This table gives the elastic constant C13, bulk modulus and shear modulus of 12 crystals of space group P3m1. All values were calculated with LDA using Quantum ESPRESSO 7.5.

```
crystal     C13 (GPa)  bulk modulus (GPa)  shear modulus (GPa)
ZrSeS               9                  40                 27.7
Al3AsP2            45                  85                 45.3
Al2GaInN4         102                 185                 94.6
YScInN3           108                 198                111.0
YScGaN3           109                 206                 87.7
Cd2TeSe            37                  51                 14.3
YScAlN3           107                 215                130.0
BeCd2Te2Se         38                  50                 13.8
Zn2TeSe            37                  63                 27.1
Sc2Al3GaN6         97                 248                166.8
AlB2SbP2           49                 112                 77.9
MgZn2Se3           42                  64                 23.4
```

In general, the elastic constant C13 is higher where the bulk modulus is higher, though not in every case. The tendency does not hold for Sc2Al3GaN6 and YScInN3. The bulk modulus of Sc2Al3GaN6 is higher (248 GPa, against 198 GPa for YScInN3). Its elastic constant C13 is lower (97 GPa, against 108 GPa). The 5 crystals that contain nitrogen have a mean elastic constant C13 of 105 GPa, compared with 37 GPa for the others. The elastic constant C13 ranges from 9 GPa for ZrSeS to 109 GPa for YScGaN3.